Here we have 13 crystals of space group R-3m, and for each one the table lists the mean nearest-neighbour distance and minimum direct gap, all calculated with PBE in CP2K.

```
crystal   mean nearest-neighbour distance (Å)  minimum direct gap (eV)
MgPb3Se4                                3.008                    0.424
YAgS2                                   2.770                    2.247
NaLuS2                                  2.753                    3.353
LiAsSe2                                 2.745                    1.160
CsPt2Se3                                2.680                    1.027
Mg2SeS                                  2.668                    2.498
LuTlO2                                  2.436                    1.354
ZrCdN2                                  2.312                    2.121
NaYF4                                   2.279                    6.754
GaInN2                                  2.225                    0.408
GaAlN2                                  2.074                    2.531
LaCuO2                                  1.990                    2.663
LiCu3O2                                 1.858                    1.097
```

Knowing the minimum direct gap of one of these crystals wouldn't let us guess its mean nearest-neighbour distance with any confidence. Now Mg2SeS and GaAlN2 are almost equal in minimum direct gap, 2.498 eV and 2.531 eV, yet their mean nearest-neighbour distance differs clearly, 2.668 Å against 2.074 Å. If we look down the minimum direct gap column, NaYF4 has the largest minimum direct gap, 6.754 eV, while GaInN2 has the smallest minimum direct gap, 0.408 eV.